This table holds the band gap and mean nearest-neighbour distance of 17 sheets that contain indium. The numbers come from PBEsol calculations run in GPAW.

| crystal | band gap (eV) | mean nearest-neighbour distance (Å) |
|---|---|---|
| In2Si2TeS5 | 1.667 | 2.281 |
| Ga5InSe3S3 | 2.113 | 2.401 |
| Al2InSe2S | 1.954 | 2.415 |
| In6TeSe3S2 | 1.665 | 2.605 |
| GaIn5TeSe5 | 1.422 | 2.615 |
| InGe2SbS5 | 0.714 | 2.623 |
| InBi2SbS6 | 0.938 | 2.664 |
| In6Te3Se2S | 1.515 | 2.668 |
| InBiBr6 | 2.905 | 2.711 |
| ZnIn2Te4 | 0.000 | 2.738 |
| InSbTeS2 | 0.841 | 2.741 |
| In3Sb3Te3Se4S2 | 0.676 | 2.762 |
| In2BiSbTe3Se3 | 0.514 | 2.766 |
| InBi2SbSe6 | 0.769 | 2.787 |
| In2Bi2Te5Se | 0.543 | 2.921 |
| InBi2SbTe6 | 0.344 | 2.981 |
| BaIn2Te4 | 0.574 | 3.041 |

The mean nearest-neighbour distance spans from 2.281 Å for In2Si2TeS5 to 3.041 Å for BaIn2Te4. Crystals with a larger band gap tend to have a smaller mean nearest-neighbour distance. The trend is not strict. For InBiBr6 the band gap is 2.905 eV, for In6TeSe3S2 it is 1.665 eV. So InBiBr6 has the larger band gap. But the mean nearest-neighbour distance of InBiBr6 (2.711 Å) is larger than that of In6TeSe3S2 (2.605 Å).